This table holds calculated mean nearest-neighbour distance and lattice parameter c for 6 crystals of space group I-42m that contain sulfur. The method is PBEsol+D3, and the program is SIESTA. The mean atomic mass is read off the formula. It is not an output of the calculations.

```
crystal    mean nearest-neighbour distance (Å)  mean atomic mass (u)   c (Å)
CdAu2SnS4                                2.461                    94  11.310
CdAg2SnS4                                2.456                    72  11.644
CdCu2SnS4                                2.326                    61  10.760
Cu2HgSiS4                                2.232                    61  10.199
KAg2PS4                                  2.321                    52   7.785
Li2CdSnS4                                2.389                    47  10.982
```

Crystals with a larger mean nearest-neighbour distance mostly have a larger lattice parameter c too. CdAu2SnS4 and CdAg2SnS4 go against this. CdAu2SnS4 has the larger mean nearest-neighbour distance, 2.461 Å to 2.456 Å, while its lattice parameter c of 11.310 Å is smaller than the 11.644 Å of CdAg2SnS4.